The table lists the calculated minimum direct gap, mean nearest-neighbour distance and electron affinity of 12 films that contain copper, obtained with r2SCAN in the unnamed plane-wave code.

| crystal | crystal structure | film | minimum direct gap (eV) | mean nearest-neighbour distance (Å) | electron affinity (eV) |
|---|---|---|---|---|---|
| CuScO2(11-20) | R-3m | 8.0 Å | 2.5 | 1.875 | 1.68 |
| BaSrCu2O3(100) | – | 13 Å, Sr at the surface | 2.1 | 1.967 | 1.98 |
| LaInCu2O4(010) | C2/m | 9.1 Å | 1.6 | 1.913 | 2.39 |
| Sc2AlCu3O6(11-20) | – | 10 Å, Al at the surface | 2.5 | 1.855 | 2.75 |
| Sc2InCu3O6(11-20) | – | 10 Å, In at the surface | 1.2 | 1.870 | 3.31 |
| ScInCu2O4(11-20) | P-3m1 | 8.1 Å | 0.8 | 1.883 | 3.59 |
| CuBiTeO(100) | P4/nmm | 10.0 Å | 0.2 | 2.359 | 3.79 |
| InCuO2(11-20) | P3m1 | 3.5 Å | 1.2 | 1.941 | 4.02 |
| Cu2SnTe3(100) | Imm2 | 4.3 Å | 0.5 | 2.550 | 4.20 |
| Cu2O(311) | Pn-3m | 3.8 Å | 0.6 | 1.889 | 4.32 |
| CuPbAsO4(001) | P-1 | 15.0 Å | 1.9 | 1.819 | 4.58 |
| CuSbS2(100) | Pnma | 6.0 Å | 0.3 | 2.361 | 4.77 |

The crystals with a larger mean nearest-neighbour distance mostly have a smaller minimum direct gap. Against this tendency, BaSrCu2O3(100) has a larger mean nearest-neighbour distance than ScInCu2O4(11-20) (1.967 Å and 1.883 Å) and still a larger minimum direct gap (2.1 eV and 0.8 eV). CuScO2(11-20) and CuPbAsO4(001) also run counter to the trend, with mean nearest-neighbour distance values of 1.875 Å and 1.819 Å but minimum direct gap values of 2.5 eV and 1.9 eV, respectively, i.e., a larger mean nearest-neighbour distance but a larger minimum direct gap for CuScO2(11-20). Nearly equal mean nearest-neighbour distance does not imply similar minimum direct gap: CuScO2(11-20) and Cu2O(311) have 1.875 Å and 1.889 Å, but 2.5 eV and 0.6 eV.